Using VASP 6.6.1, we computed the defect formation energy, maximum shift of a host atom and density of states near the Fermi level of 17 point defects in crystals that contain magnesium at the PBE level. The results are listed in the table.

| crystal | crystal structure | defect | defect formation energy (eV) | max. shift of a host atom (Å) | DOS within 0.4 eV of the Fermi level (states/eV per atom) |
|---|---|---|---|---|---|
| Mg5Cd | C2/m | Cd interstitial, cell of 37 atoms | 1.844 | 2.390 | 0.368 |
| MgSnAs2 | R3m | Mg vacancy, cell of 27 atoms | 2.865 | 0.470 | 0.287 |
| MgRuN2 | R3m | Mg vacancy, cell of 27 atoms | 2.935 | 0.299 | 0.555 |
| Li3Mg2 | C2/m | Li vacancy (next to 10 Li and 4 Mg), cell of 34 atoms | 0.695 | 0.289 | 0.455 |
| Mg5Au | R32 | Au-on-Mg antisite (next to 3 Au and 9 Mg), cell of 24 atoms | 0.104 | 0.288 | 0.354 |
| Li2Mg4NiPt | R-3m | Pt-on-Mg antisite (next to 4 Li, 1 Ni and 3 Pt), cell of 32 atoms | -0.391 | 0.263 | 0.412 |
| MgHg2N2 | P-3m1 | N vacancy, cell of 34 atoms | -3.176 | 0.235 | 0.427 |
| MgAl2 | Cmcm | Al vacancy (next to 8 Al and 4 Mg), cell of 35 atoms | 0.680 | 0.208 | 0.440 |
| MgCu2 | cubic Laves | O interstitial, cell of 25 atoms | -1.916 | 0.206 | 0.328 |
| MgFeO2 | R-3m | Fe-on-Mg antisite, cell of 28 atoms | 3.539 | 0.185 | 0.364 |
| Mg5Hg3 | P6_3/mcm | Hg-on-Mg antisite (5-fold site), cell of 32 atoms | 0.891 | 0.167 | 0.321 |
| Mg3FeB8 | Cmmm | Mg vacancy (site 1 of 2), cell of 23 atoms | 1.934 | 0.119 | 0.325 |
| Mg5In | P-62m | Mg vacancy (next to 3 In and 9 Mg), cell of 35 atoms | 0.497 | 0.080 | 0.380 |
| CaLiMg2 | P4/mmm | B interstitial, cell of 33 atoms | 1.164 | 0.075 | 0.611 |
| LiMg | Amm2 | Li vacancy, −1.5% biaxial strain in the (10-10) plane, cell of 31 atoms | 0.818 | 0.063 | 0.454 |
| Mg2GaIr4Sb | R-3m | Mg-on-Sb antisite, cell of 32 atoms | -1.975 | 0.060 | 0.199 |
| Mg | R-3m | Mg vacancy (site 2 of 2), cell of 26 atoms | 0.855 | 0.040 | 0.459 |

Among the crystals considered, the B interstitial in CaLiMg2 has the highest density of states near the Fermi level (0.611 states/eV per atom), whereas the Mg-on-Sb antisite in Mg2GaIr4Sb has the lowest density of states near the Fermi level (0.199 states/eV per atom). The density of states near the Fermi level and the defect formation energy vary largely independently of one another in the present data.